# Films that contain aluminium: band gap, electron affinity and ionisation energy

Included here are 19 films that contain aluminium, each with its band gap, electron affinity and ionisation energy. The calculations were carried out in GPAW at the HSE06@PBE level. All structures were relaxed with PBE in an earlier step, and were not relaxed again for these calculations.

```json
[
  {"crystal": "AlGaBiSb(11-20)", "crystal structure": "–", "film": "9 Å, Bi at the surface", "band gap (eV)": 1.03, "electron affinity (eV)": 3.62, "ionisation energy (eV)": 4.65},
  {"crystal": "AlB2SbP2(11-20)", "crystal structure": "P3m1", "film": "7.2 Å", "band gap (eV)": 0.97, "electron affinity (eV)": 4.23, "ionisation energy (eV)": 5.20},
  {"crystal": "Al4N3F3(100)", "crystal structure": "C2", "film": "4.1 Å", "band gap (eV)": 1.60, "electron affinity (eV)": 3.69, "ionisation energy (eV)": 5.29},
  {"crystal": "AlGa2SbAs2(100)", "crystal structure": "Imm2", "film": "4.2 Å", "band gap (eV)": 1.66, "electron affinity (eV)": 3.71, "ionisation energy (eV)": 5.37},
  {"crystal": "Al2CS(11-20)", "crystal structure": "R3m", "film": "6.9 Å", "band gap (eV)": 1.99, "electron affinity (eV)": 3.39, "ionisation energy (eV)": 5.38},
  {"crystal": "AlGa4As5(010)", "crystal structure": "Cm", "film": "8.2 Å", "band gap (eV)": 1.68, "electron affinity (eV)": 3.73, "ionisation energy (eV)": 5.41},
  {"crystal": "AlSb(110)", "crystal structure": "zinc blende", "film": "4.4 Å", "band gap (eV)": 2.01, "electron affinity (eV)": 3.47, "ionisation energy (eV)": 5.49},
  {"crystal": "AlIn2As3(100)", "crystal structure": "I-4m2", "film": "4.3 Å", "band gap (eV)": 2.19, "electron affinity (eV)": 3.36, "ionisation energy (eV)": 5.56},
  {"crystal": "Al2GaAs3(100)", "crystal structure": "Imm2", "film": "10.2 Å", "band gap (eV)": 1.49, "electron affinity (eV)": 4.10, "ionisation energy (eV)": 5.59},
  {"crystal": "AlGaInAs3(010)", "crystal structure": "Imm2", "film": "4.2 Å", "band gap (eV)": 2.01, "electron affinity (eV)": 3.60, "ionisation energy (eV)": 5.61},
  {"crystal": "Al5GaAs4P2(010)", "crystal structure": "Cm", "film": "18.0 Å", "band gap (eV)": 1.65, "electron affinity (eV)": 4.05, "ionisation energy (eV)": 5.70},
  {"crystal": "Al2SbP(11-20)", "crystal structure": "R3m", "film": "4.1 Å", "band gap (eV)": 2.53, "electron affinity (eV)": 3.38, "ionisation energy (eV)": 5.92},
  {"crystal": "Al2AsP(11-20)", "crystal structure": "P3m1", "film": "5.9 Å", "band gap (eV)": 1.79, "electron affinity (eV)": 4.20, "ionisation energy (eV)": 6.00},
  {"crystal": "Al3Ga2As3P2(100)", "crystal structure": "Imm2", "film": "4.0 Å", "band gap (eV)": 2.61, "electron affinity (eV)": 3.46, "ionisation energy (eV)": 6.07},
  {"crystal": "AlAs(10-10)", "crystal structure": "wurtzite", "film": "3.5 Å", "band gap (eV)": 3.11, "electron affinity (eV)": 2.97, "ionisation energy (eV)": 6.08},
  {"crystal": "AlP(110)", "crystal structure": "zinc blende", "film": "11.7 Å", "band gap (eV)": 2.01, "electron affinity (eV)": 4.18, "ionisation energy (eV)": 6.20},
  {"crystal": "AlInP2(11-20)", "crystal structure": "R3m", "film": "4.0 Å", "band gap (eV)": 2.80, "electron affinity (eV)": 3.40, "ionisation energy (eV)": 6.20},
  {"crystal": "GaAlN2(010)", "crystal structure": "Pmc2_1", "film": "11.0 Å", "band gap (eV)": 3.34, "electron affinity (eV)": 3.28, "ionisation energy (eV)": 6.62},
  {"crystal": "AlGaO3(100)", "crystal structure": "C2/m", "film": "20.9 Å", "band gap (eV)": 4.27, "electron affinity (eV)": 3.86, "ionisation energy (eV)": 8.13}
]
```

- Of the crystals listed, AlB2SbP2(11-20) has the smallest band gap (0.97 eV) and AlGaO3(100) the largest (4.27 eV).
- In most cases, the entries with a larger band gap are also those with a higher ionisation energy.
- AlIn2As3(100) and Al2AsP(11-20) go against this tendency. The band gap of AlIn2As3(100) is larger (2.19 eV compared with 1.79 eV), but its ionisation energy, at 5.56 eV, is lower than the 6.00 eV of Al2AsP(11-20).
- Likewise, Al2CS(11-20) has a larger band gap than Al2GaAs3(100) (1.99 eV versus 1.49 eV), whilst its ionisation energy is lower (5.38 eV versus 5.59 eV).